# Volume per atom and density for crystals that contain cadmium

The data cover 10 crystals that contain cadmium. Their volume per atom and density were computed in SevenNet 0.13.0 at the SevenNet-0 level.

```
crystal      structure  volume per atom (Å³)  density (g/cm³)
CdHgTeSe           R3m                  33.5            6.436
CdSnP2           P-4m2                  26.3            4.619
BaCd2P2          P-3m1                  26.3            5.358
Ga2CdS4            I-4                  23.6            3.815
Zn3CdHgS5          R3m                  22.7            4.906
Mg2Cd             Cmcm                  21.9            4.073
CaCdS2O8          Amm2                  13.0            3.671
ZnCd2Co6Si3       Cmmm                  12.5            8.032
Mg3Cd2O5          R-3m                  11.3            5.575
Be4CdCu          F-43m                  10.5            5.601
```

The largest value of the density is 8.032 g/cm³, for ZnCd2Co6Si3. The smallest is 3.671 g/cm³, for CaCdS2O8. In this table, the density does not follow the volume per atom in any clear way. Density is the mean atomic mass divided by the volume per atom. With mass in u and volume in Å³, the quotient is multiplied by 1.6605 to give g/cm³. Calculations of this kind do not show whether all of these crystals can be made. Some of them exist only on paper.